## Table of bulk modulus, Young's modulus and minimum optical phonon frequency for crystals of space group Amm2 that contain tin

Listed below are the calculated bulk modulus, Young's modulus and minimum optical phonon frequency of 14 crystals of space group Amm2 that contain tin. The calculations were done with MACE-MPA-0 in MACE.

```
crystal      bulk modulus (GPa)  Young's modulus (GPa)  min. optical phonon at Γ (cm⁻¹)
Ag2AuSn                    70.5                   39.8                               35
ScNbSn2O6                  87.6                   78.4                               56
In5Au3Sn3Sb                47.3                   18.3                               18
Ni3Ag3Sn2                  98.7                   75.0                               44
Co2Cu3AgSn2               111.1                  103.9                               40
ZnCdSn4O10                130.7                  119.4                               67
GeSn4C3                   114.0                  104.8                               64
Li8TiSnO8                  81.0                  107.9                              113
Ba3ZrNbSnO9               119.6                  195.5                               61
Ni2Cu3AgSn2               109.7                  100.3                               53
Cu3AgAu2Sn2                85.7                   41.4                               33
CaTi2SnO6                  77.3                  111.7                              101
TlSn2SbO6                 104.7                  128.4                               53
Ag3Au3Sn2                  75.8                   34.6                               31
```

Among the crystals in the table, Li8TiSnO8 has the highest minimum optical phonon frequency (113 cm⁻¹) and In5Au3Sn3Sb has the lowest minimum optical phonon frequency (18 cm⁻¹). In most cases, a higher minimum optical phonon frequency goes together with a higher Young's modulus. The trend does not hold for Li8TiSnO8 and Ba3ZrNbSnO9. Although Li8TiSnO8 has the higher minimum optical phonon frequency of the two (113 cm⁻¹ against 61 cm⁻¹), its Young's modulus is lower than that of Ba3ZrNbSnO9 (107.9 GPa against 195.5 GPa). Averaged over the 4 crystals that contain gold, the minimum optical phonon frequency is 29 cm⁻¹. For the others, the mean is 65 cm⁻¹.